# Point defects in crystals that contain silicon: change in volume per atom and distance to the site's neighbours

This table holds calculated change in volume per atom and distance to the site's neighbours for 8 point defects in crystals that contain silicon. The method is r2SCAN, and the program is the unnamed code.

```
crystal	crystal structure	defect	change in volume (%)	mean distance to neighbours (Å)
NiSi2	fluorite	Bi-doped, cell of 24 atoms	6.2	2.52
WSiGe	I4mm	20% In	4.3	2.77
WSi2	P6_222	16.7% As	3.6	2.66
Si5Ge5SnC	Pm	Sb-doped, cell of 24 atoms	3.3	2.63
Y2Si2O7	C2/m	10% Sc	-1.4	2.14
Si5Ge3SnC3	Cm	P-doped, cell of 24 atoms	-1.4	2.29
MgSiO3	C2/c	B-doped, cell of 40 atoms	-2.1	1.50
SiGe6Sn5	P31m	C-doped, cell of 36 atoms	-3.2	2.24
```

Crystals with a larger change in volume per atom mostly have a larger distance to the site's neighbours too. WSi2 with 16.7% As and Bi-doped NiSi2 are one counterexample. The change in volume per atom of Bi-doped NiSi2 (6.2 %) is larger than that of WSi2 with 16.7% As (3.6 %), but the distance to the site's neighbours of Bi-doped NiSi2 (2.52 Å) is smaller than that of WSi2 with 16.7% As (2.66 Å). The distance to the site's neighbours ranges from 1.50 Å for B-doped MgSiO3 up to 2.77 Å for WSiGe with 20% In.